The table lists 6 point defects in crystals that contain nitrogen with their substitution energy and density of states near the Fermi level. I calculated all values with HSE06 in the unnamed code.

| crystal | crystal structure | defect | substitution energy (eV) | DOS within 0.4 eV of the Fermi level (states/eV per atom) |
|---|---|---|---|---|
| W2N3 | – | O-doped, sheet, cell of 35 atoms | -3.40 | 0.21 |
| MoN | P6_3mc | Cr-doped, cell of 32 atoms | 0.94 | 0.27 |
| ZrHfN2 | P-6m2 | Ta-doped, cell of 36 atoms | 1.43 | 0.20 |
| NbN | WC type | Mo-doped, cell of 36 atoms | 1.59 | 0.06 |
| TiN | rock salt | Gd-doped, cell of 32 atoms | 2.40 | 0.27 |
| ZrN | rock salt | Sb-doped, cell of 32 atoms | 7.39 | 0.26 |

The density of states near the Fermi level does not follow the substitution energy in any clear way here. The defects are neutral, and their energies are for atoms exchanged with the pure elements.